**Calculated lattice parameter a and maximum atomic spin moment for crystals of space group P4_12_12**

Using VASP 6.6.1 with PBE+U, we calculated the lattice parameter a and maximum atomic spin moment for 6 crystals of space group P4_12_12. The table shows what came out. The mean atomic mass in the table is not a result of the calculations. It follows directly from the formula.

\begin{tabular}{lrrr}
\hline
crystal & a (Å) & max. spin moment of an atom (μB) & mean atomic mass (u) \\
\hline
EuPt2Se3 & 7.07 & 6.75 & 130 \\
EuPt2SeS2 & 7.27 & 6.75 & 114 \\
EuPt2S3 & 6.82 & 6.74 & 106 \\
InCoO2 & 5.89 & 2.64 & 51 \\
VAgO2 & 5.86 & 1.89 & 48 \\
NaFeO2 & 5.67 & 4.13 & 28 \\
\hline
\end{tabular}

The largest lattice parameter a belongs to EuPt2SeS2 (7.27 Å). The smallest lattice parameter a belongs to NaFeO2 (5.67 Å). The lattice parameter a and the mean atomic mass mostly rise together here. The tendency does not hold everywhere. Compare EuPt2SeS2 and EuPt2Se3: the lattice parameter a is 7.27 Å for EuPt2SeS2 and 7.07 Å for EuPt2Se3, while the mean atomic mass is 114 u for EuPt2SeS2 and 130 u for EuPt2Se3, so the mean atomic mass of EuPt2SeS2 is lower.